Effective electron mass and band gap of crystals of space group R3m that contain nitrogen: calculated values

This exercise uses calculated data for 11 crystals of space group R3m that contain nitrogen. The table gives effective electron mass and band gap, obtained with r2SCAN in VASP 6.6.1. The geometries used here come from an earlier relaxation with PBEsol. The calculations do not produce the mean atomic mass. That value is fixed by the composition of each crystal.

\begin{tabular}{lrrr}
\hline
crystal & electron mass (mₑ) & mean atomic mass (u) & band gap (eV) \\
\hline
AlBN2 & 0.42 & 16 & 3.705 \\
ScAlN2 & 1.81 & 25 & 3.464 \\
Al6GaN7 & 0.39 & 24 & 3.415 \\
Sc2Al2InN5 & 0.63 & 33 & 1.678 \\
ScInN2 & 0.22 & 47 & 1.661 \\
Sc2AlInN4 & 0.61 & 36 & 1.470 \\
YSc3Ga3N7 & 0.41 & 38 & 1.094 \\
Y2Sc2InN5 & 0.38 & 45 & 0.975 \\
Y2Sc2GaN5 & 0.31 & 41 & 0.761 \\
MgGeN2 & 0.15 & 31 & 0.568 \\
AlBAsN & 0.35 & 32 & 0.541 \\
\hline
\end{tabular}

For AlBN2 the band gap is 3.705 eV, the largest value in the table. For AlBAsN it is 0.541 eV, the smallest value. There is a general trend between the effective electron mass and the band gap. It is not strict, but a larger effective electron mass mostly means a larger band gap. An exception to the trend: Sc2AlInN4 has a larger effective electron mass than Al6GaN7 (0.61 mₑ against 0.39 mₑ), but a smaller band gap (1.470 eV against 3.415 eV).